Table of maximum atomic spin moments for crystals that contain sulfur

Here 17 crystals that contain sulfur are listed with maximum atomic spin moments. These values were calculated in GPAW 26.7.0 with LDA. The crystal structures had been relaxed beforehand with PBEsol. The column of mean atomic mass needs no calculation. The formula fixes it.

```
crystal    structure  mean atomic mass (u)  max. spin moment of an atom (μB)
Co3PtGeS2       R-3m                  72.7                             0.457
FeAg2SnS4       Fmm2                  64.8                             2.884
MnAg2SnS4      I-42m                  64.7                             3.894
MnCdS2           R3m                  57.9                             4.140
La2TiMnS6      Fm-3m                  57.3                             2.012
BaVS3       P6_3/mmc                  56.9                             0.586
Zr2HfVS8        C222                  55.7                             0.899
ZrCrAgS4        Imma                  54.2                             2.581
ZrCrAgS4        P2/m                  54.2                             2.556
MnZnS2            Cm                  46.1                             3.801
MnZnS2           R3m                  46.1                             4.102
TiNb2VS8          Cm                  45.1                             0.001
FeCoS2          R-3m                  44.7                             2.655
MnS             R-3m                  43.5                             3.835
Fe3S4          Fd-3m                  42.3                             1.201
TiCrCuS4        Imma                  41.7                             2.419
SrMnSO6         P312                  30.1                             2.579
```

Of the crystals in the table, MnCdS2 has the largest maximum atomic spin moment, at 4.140 μB. The smallest maximum atomic spin moment belongs to TiNb2VS8, at 0.001 μB. Across this table, knowing the mean atomic mass of a crystal says little about its maximum atomic spin moment. The mean atomic mass hardly separates TiNb2VS8 (45.1 u) from FeCoS2 (44.7 u). The maximum atomic spin moment does, at 0.001 μB against 2.655 μB.